The table lists change in volume per atom and gap between filled and empty levels for 12 point defects in crystals that contain tantalum, all calculated with HSE06 in the unnamed plane-wave code.

```
crystal     crystal structure                      defect  change in volume (%)  gap between filled and empty levels (eV)
Y3TaO7                   Cmcm  Hf-doped, cell of 44 atoms                  -1.4                                       1.5
Sr2TaAlO6               Fm-3m                     16.7% S                  29.6                                       5.2
Ba3SrTa2O9             P6_3/m  Se-doped, cell of 30 atoms                   3.2                                       3.5
YTaO4                    P2/c                    12.5% Se                  17.7                                       4.2
CaTa4O11               P6_322   P-doped, cell of 32 atoms                   1.9                                       2.0
TaAs                   I4_1md  Si-doped, cell of 36 atoms                  -0.1                                       0.0
MgTa2O6              P4_2/mnm   P-doped, cell of 36 atoms                   3.9                                       1.9
Ta2O5                    Cmmm                    12.5% Bi                   1.6                                       2.8
Ba2LaTaO6                 R-3   S-doped, cell of 30 atoms                   3.4                                       4.0
TaBiO4                    P-1   S-doped, cell of 24 atoms                   4.1                                       3.6
LiTaO3                    R3c  Ni-doped, cell of 40 atoms                  -1.9                                       0.0
Ta3N5                    Cmcm  Re-doped, cell of 48 atoms                  -0.3                                       1.1
```

Range of change in volume per atom: from -1.9 % for Ni-doped LiTaO3 up to 29.6 % for Sr2TaAlO6 with 16.7% S. The change in volume per atom broadly follows the gap between filled and empty levels: a larger gap between filled and empty levels usually comes with a larger change in volume per atom. Compare Hf-doped Y3TaO7 with Si-doped TaAs: Hf-doped Y3TaO7 has the larger gap between filled and empty levels (1.5 eV against 0.0 eV) but the smaller change in volume per atom (-1.4 % against -0.1 %).